## Calculated density of states near the Fermi level and work function for films that contain molybdenum

The rows hold 11 films that contain molybdenum. Their density of states near the Fermi level and work function are calculated values, obtained with PBE in VASP. The structures were relaxed beforehand with PBEsol.

```
crystal        crystal structure    film  DOS within 0.2 eV of the Fermi level (states/eV per atom)  work function (eV)
TaMo(100)                   Cmmm  11.2 Å                                                       1.16               3.902
TiMo6(110)                  C2/m   8.6 Å                                                       0.91               4.249
FeMoSi2(001)                P2_1   4.7 Å                                                       0.89               3.929
MoSiGe(110)                 I4mm   4.6 Å                                                       0.73               4.210
WMoSi4(110)               P4/mmm   6.8 Å                                                       0.62               4.239
TiMoN2(10-10)              P-3m1   4.9 Å                                                       0.52               4.279
MoP4(010)                   C2/c  11.1 Å                                                       0.50               3.851
Mo3Sn(0001)             P6_3/mmc   9.3 Å                                                       0.47               4.531
TaMoN2(10-10)              P-3m1   7.4 Å                                                       0.43               4.361
MoC(10-10)             NiAs type  10.0 Å                                                       0.40               4.441
MoB4(110)                   Immm   5.1 Å                                                       0.39               4.927
```

At the top for work function stands MoB4(110), with 4.927 eV. At the bottom stands MoP4(010), with 3.851 eV. Crystals with a larger work function tend to have a lower density of states near the Fermi level. TiMo6(110) and MoP4(010) go against this. TiMo6(110) has the larger work function (4.249 eV against 3.851 eV) but the higher density of states near the Fermi level (0.91 states/eV per atom against 0.50 states/eV per atom). Compare TiMo6(110) (work function 4.249 eV, density of states near the Fermi level 0.91 states/eV per atom) with TiMoN2(10-10) (work function 4.279 eV, density of states near the Fermi level 0.52 states/eV per atom). The work function is nearly equal, the density of states near the Fermi level is not.